## Results for films that contain sulfur: minimum direct gap and ionisation energy

Each of the 6 films that contain sulfur below is given with its minimum direct gap and ionisation energy. These were calculated with PBE in CP2K. The crystal structures used here were relaxed beforehand with r2SCAN.

```
crystal           crystal structure    film  minimum direct gap (eV)  ionisation energy (eV)
Cd2HgTeS2(11-20)               P3m1   4.3 Å                    2.014                     5.6
PbSO3(010)                   P2_1/m  10.6 Å                    3.133                     6.0
CsLiS(11-20)               P6_3/mmc   8.5 Å                    2.071                     3.6
ZnPbSeS(10-10)               P6_3mc   6.8 Å                    2.085                     5.3
LaSO(110)                      Cmce   8.0 Å                    2.000                     3.6
AgGaS2(110)                   I-42d   4.1 Å                    2.764                     6.3
```

Where the minimum direct gap is larger, the ionisation energy is mostly higher as well. PbSO3(010) and AgGaS2(110) go against this. The minimum direct gap of PbSO3(010) is larger, 3.133 eV against 2.764 eV. Yet its ionisation energy is lower, 6.0 eV against 6.3 eV. The minimum direct gap of Cd2HgTeS2(11-20) (2.014 eV) is close to that of LaSO(110) (2.000 eV). The ionisation energy, though, is 5.6 eV for Cd2HgTeS2(11-20) and 3.6 eV for LaSO(110).